### Calculated band gap and formation energy for crystals that contain oxygen

Here we list band gap and formation energy for 14 crystals that contain oxygen. The calculations used PBEsol and were run in VASP. Unlike the other values, the mean atomic mass does not come from the calculations. It is fixed by the formula.

| crystal | structure | band gap (eV) | mean atomic mass (u) | formation energy (eV/atom) |
|---|---|---|---|---|
| Mg2Ge5SnO8 | Pm | 1.03 | 41 | -1.5296 |
| AlSbSe2O2 | Cmmm | 0.00 | 56 | -1.0032 |
| LaYO3 | P2/m | 3.69 | 55 | -3.5583 |
| Nb2MoO6 | P4_2/mnm | 0.00 | 42 | -2.4444 |
| ZrTiO4 | Cmmm | 2.11 | 34 | -3.2801 |
| BaSrZrPdO6 | F-43m | 1.26 | 52 | -2.5019 |
| Mg2ZrTiO6 | Fm-3m | 1.13 | 28 | -2.6047 |
| CaAs2O6 | P-31m | 3.54 | 32 | -1.8979 |
| La2MgZrO6 | P2_1/c | 4.25 | 49 | -3.4313 |
| LaScAl2O6 | P4/nbm | 2.78 | 33 | -3.2959 |
| LaCuO3 | cubic perovskite | 0.00 | 50 | -2.1079 |
| InCuTeO | Pmm2 | 0.00 | 80 | -0.4346 |
| Bi4SbIO4 | C2/m | 0.00 | 115 | -0.9319 |
| NbNO | P2_1/c | 1.56 | 41 | -1.9246 |

In most cases, the band gap is smaller where the formation energy is higher. This is a tendency, not a rule. Compare CaAs2O6 and Mg2ZrTiO6. CaAs2O6 has the higher formation energy, -1.8979 eV/atom against -2.6047 eV/atom. But its band gap is larger, 3.54 eV against 1.13 eV. InCuTeO has the highest formation energy in the table, -0.4346 eV/atom. LaYO3 has the lowest formation energy, -3.5583 eV/atom. For the 4 crystals that contain lanthanum, the formation energy averages -3.0983 eV/atom. For the remaining crystals it averages -1.8553 eV/atom.